Using SIESTA 5.4.2 with LDA, we obtained the formation energy, band gap and volume per atom of 12 crystals of space group Cmcm that contain oxygen, listed in the table below. Mean atomic masses are taken from the formulas and do not depend on the calculations.

\begin{tabular}{lrrrr}
\hline
crystal & formation energy (eV/atom) & band gap (eV) & mean atomic mass (u) & volume per atom (Å³) \\
\hline
Pb2O3 & -1.2220 & 0.8 & 92.5 & 14.9 \\
Pb3SeO6 & -1.0297 & 1.2 & 79.7 & 18.3 \\
Pb3SO6 & -1.5277 & 2.3 & 75.0 & 17.1 \\
CuAgO & -0.3564 & 0.8 & 62.5 & 12.5 \\
WO3 & -2.5328 & 0.9 & 58.0 & 13.6 \\
Sn2O3 & -1.6554 & 1.4 & 57.1 & 13.7 \\
CaPtO3 & -2.0873 & 1.1 & 56.6 & 11.0 \\
CdSO4 & -1.5920 & 3.3 & 34.7 & 11.7 \\
Al2SnO5 & -2.7713 & 3.2 & 31.6 & 10.9 \\
MgGeO3 & -2.4782 & 2.7 & 29.0 & 9.0 \\
K2SiO3 & -2.6322 & 4.6 & 25.7 & 13.2 \\
MgSiO3 & -3.1712 & 5.3 & 20.1 & 8.0 \\
\hline
\end{tabular}

Crystals with a higher mean atomic mass mostly have a smaller band gap. An exception appears between Pb3SO6 (mean atomic mass 75.0 u, band gap 2.3 eV) and CaPtO3 (mean atomic mass 56.6 u, band gap 1.1 eV). The mean atomic mass is higher for Pb3SO6, but its band gap is larger.

LDA usually gives band gaps smaller than those measured.